**Crystals of space group Pmn2_1 that contain silicon: calculated transverse speed of sound, Poisson's ratio and formation energy**

Calculations were carried out with UPET at the PET-OMat-S level for 7 crystals of space group Pmn2_1 that contain silicon. The transverse speed of sound, Poisson's ratio and formation energy obtained are listed below.

<table>
<tr><th>crystal</th><th>transverse speed of sound (km/s)</th><th>Poisson's ratio</th><th>formation energy (eV/atom)</th></tr>
<tr><td>NiMoSi2</td><td>3.34</td><td>0.32</td><td>−0.30</td></tr>
<tr><td>Ni2SiGe</td><td>2.85</td><td>0.33</td><td>−0.38</td></tr>
<tr><td>Pd2SiGe</td><td>2.33</td><td>0.35</td><td>−0.48</td></tr>
<tr><td>NiPtSi2</td><td>2.62</td><td>0.33</td><td>−0.55</td></tr>
<tr><td>PdPtSi2</td><td>2.58</td><td>0.32</td><td>−0.61</td></tr>
<tr><td>ScNbSi2</td><td>4.21</td><td>0.24</td><td>−0.71</td></tr>
<tr><td>Ti2NiPtSi2</td><td>3.34</td><td>0.28</td><td>−0.91</td></tr>
</table>

A higher Poisson's ratio is, in most cases, accompanied by a lower transverse speed of sound. Not every pair fits. For Ni2SiGe the Poisson's ratio is 0.33 and the transverse speed of sound is 2.85 km/s. For PdPtSi2 they are 0.32 and 2.58 km/s. The transverse speed of sound of Ni2SiGe is higher, although its Poisson's ratio is higher. Among the crystals listed, the transverse speed of sound is highest for ScNbSi2, at 4.21 km/s, and lowest for Pd2SiGe, at 2.33 km/s.